Values of elastic constant C13, elastic constant C12, estimated Vickers hardness and formation energy in crystals that contain indium

Below you will find 7 crystals that contain indium, each with its elastic constant C13, elastic constant C12, estimated Vickers hardness and formation energy as calculated in UPET with PET-OMAD-S.

```
crystal      structure  C13 (GPa)  C12 (GPa)  estimated Vickers hardness (GPa)  formation energy (eV/atom)
Al2InSb2As        P3m1      28.85       32.6                               3.8                       -0.13
Al2GaIn3N6        P3m1      89.03      103.8                              10.2                       -0.50
GaIn2As3         I-4m2      44.05       25.3                               4.2                       -0.22
AlGa2In2As5        R3m      31.92       38.7                               4.5                       -0.26
AlIn4BP6          P3m1      46.20       57.9                               4.3                       -0.07
Al2InAs3          P3m1      34.06       41.9                               4.6                       -0.33
In3SbP2           P3m1      32.14       37.5                               3.7                       -0.11
```

There is a tendency for a higher formation energy to go with a lower estimated Vickers hardness. It is a tendency, not a strict rule. The tendency does not hold for AlIn4BP6 and Al2InSb2As. Although AlIn4BP6 has a higher formation energy (-0.07 eV/atom against -0.13 eV/atom), its estimated Vickers hardness (4.3 GPa) is higher than that of Al2InSb2As (3.8 GPa). The 3 crystals that contain gallium have a mean formation energy of -0.33 eV/atom, the others one of -0.16 eV/atom.